Band gaps for a set of crystals of three elements

I calculated the band gaps of 13 crystals of three elements with LDA in GPAW, and the results are in the table below. The crystal structures were relaxed beforehand with a different method, PBE+D3(BJ). Unlike the other columns, the mean atomic mass was not calculated but taken from the formula.

```
crystal	structure	mean atomic mass (u)	band gap (eV)
SiPBr	Ima2	46.32	0.837
AlAuCl4	C2/m	60.96	1.308
WPI	P-6m2	113.90	0.000
TaSbC2	P3m1	81.68	0.000
MgH2O2	P-3m1	11.66	4.346
BiSbTe3	Cm	142.71	0.000
SnSeS	C2/m	76.58	0.562
TaBrN	P3m1	91.62	0.000
SnPbO2	Pmma	89.48	0.372
AlPS4	I222	31.03	2.078
CuSbS2	Pnma	62.36	0.611
ZrSnS4	P2/m	56.36	0.000
ZnSnO2	P4mm	54.02	1.405
```

For the 3 crystals that contain oxygen, the average band gap is 2.041 eV. For all the others it is 0.540 eV. On the whole, the mean atomic mass tends to be lower where the band gap is larger. SnSeS and ZrSnS4 go against this. The band gap of SnSeS is larger (0.562 eV against 0.000 eV), but its mean atomic mass is higher than that of ZrSnS4 (76.58 u against 56.36 u).